# Computed Fermi velocity and density of states near the Fermi level for a set of crystals of space group P4/mmm

For 10 crystals of space group P4/mmm, the Fermi velocity and density of states near the Fermi level were calculated with LDA using SIESTA, and the results are given below. The geometries are those obtained from an earlier relaxation with PBEsol. The mean atomic mass is not a calculated result but follows directly from the chemical formula.

```json
[
  {"crystal": "FePdPt2", "mean atomic mass (u)": 138.1, "mean Fermi velocity (×10⁵ m/s)": 2.9, "DOS within 0.2 eV of the Fermi level (states/eV per atom)": 1.19},
  {"crystal": "ScCu2Pd", "mean atomic mass (u)": 69.6, "mean Fermi velocity (×10⁵ m/s)": 3.1, "DOS within 0.2 eV of the Fermi level (states/eV per atom)": 0.85},
  {"crystal": "NbAlCo2", "mean atomic mass (u)": 59.4, "mean Fermi velocity (×10⁵ m/s)": 3.9, "DOS within 0.2 eV of the Fermi level (states/eV per atom)": 0.72},
  {"crystal": "NbAlRh2", "mean atomic mass (u)": 81.4, "mean Fermi velocity (×10⁵ m/s)": 5.6, "DOS within 0.2 eV of the Fermi level (states/eV per atom)": 0.55},
  {"crystal": "AlGaCo2", "mean atomic mass (u)": 53.6, "mean Fermi velocity (×10⁵ m/s)": 2.6, "DOS within 0.2 eV of the Fermi level (states/eV per atom)": 0.54},
  {"crystal": "NbAlIr2", "mean atomic mass (u)": 126.1, "mean Fermi velocity (×10⁵ m/s)": 6.7, "DOS within 0.2 eV of the Fermi level (states/eV per atom)": 0.46},
  {"crystal": "InPbTe2", "mean atomic mass (u)": 144.3, "mean Fermi velocity (×10⁵ m/s)": 5.7, "DOS within 0.2 eV of the Fermi level (states/eV per atom)": 0.40},
  {"crystal": "AlPt", "mean atomic mass (u)": 111.0, "mean Fermi velocity (×10⁵ m/s)": 9.1, "DOS within 0.2 eV of the Fermi level (states/eV per atom)": 0.34},
  {"crystal": "ZrTaCN", "mean atomic mass (u)": 74.5, "mean Fermi velocity (×10⁵ m/s)": 8.9, "DOS within 0.2 eV of the Fermi level (states/eV per atom)": 0.32},
  {"crystal": "Ti2CN", "mean atomic mass (u)": 30.4, "mean Fermi velocity (×10⁵ m/s)": 6.1, "DOS within 0.2 eV of the Fermi level (states/eV per atom)": 0.31}
]
```

Of all entries, AlPt has the highest Fermi velocity, at 9.1 ×10⁵ m/s, and AlGaCo2 the lowest, at 2.6 ×10⁵ m/s. The Fermi velocity and the density of states near the Fermi level largely run in opposite directions: the higher the density of states near the Fermi level, the lower the Fermi velocity in most cases. An exception to this tendency is ScCu2Pd: its density of states near the Fermi level is higher than that of AlGaCo2 (0.85 states/eV per atom against 0.54 states/eV per atom), yet its Fermi velocity is higher (3.1 ×10⁵ m/s against 2.6 ×10⁵ m/s). Another exception is given by AlPt and Ti2CN. Although the density of states near the Fermi level of AlPt is higher than that of Ti2CN (0.34 states/eV per atom against 0.31 states/eV per atom), the Fermi velocity of AlPt is higher (9.1 ×10⁵ m/s against 6.1 ×10⁵ m/s). A steady rise of the Fermi velocity is found along the series NbAlCo2 3.9 ×10⁵ m/s, NbAlRh2 5.6 ×10⁵ m/s, NbAlIr2 6.7 ×10⁵ m/s, in which a single element is replaced by the next one down its group. A similar density of states near the Fermi level does not imply a similar Fermi velocity, as seen for NbAlRh2 (0.55 states/eV per atom, 5.6 ×10⁵ m/s) and AlGaCo2 (0.54 states/eV per atom, 2.6 ×10⁵ m/s).